The table holds band gap, maximum atomic spin moment and mean nearest-neighbour distance for 6 crystals that contain sulfur. The values come from PBE calculations run in VASP 6.6.1.

| crystal | structure | band gap (eV) | max. spin moment of an atom (μB) | mean nearest-neighbour distance (Å) |
|---|---|---|---|---|
| Gd2Se2S | P-6m2 | 0.201 | 6.8 | 2.8045 |
| NaCr2S4 | P2/m | 0.000 | 2.7 | 2.4527 |
| Li8CoS6 | P6_3cm | 0.000 | 2.4 | 2.3537 |
| Cd3CoSe3S | Amm2 | 0.162 | 2.3 | 2.5245 |
| MoSn3S8 | R-3m | 0.000 | 1.3 | 2.5112 |
| Hf2TiS6 | Immm | 0.000 | 0.3 | 2.5882 |

The largest mean nearest-neighbour distance in the table belongs to Gd2Se2S (2.8045 Å), the smallest to Li8CoS6 (2.3537 Å). Where the band gap is larger, the mean nearest-neighbour distance is mostly larger too. Cd3CoSe3S goes against this: its band gap is larger than that of Hf2TiS6 (0.162 eV against 0.000 eV), yet its mean nearest-neighbour distance is smaller (2.5245 Å against 2.5882 Å).

Calculations with PBE usually give band gaps smaller than those measured.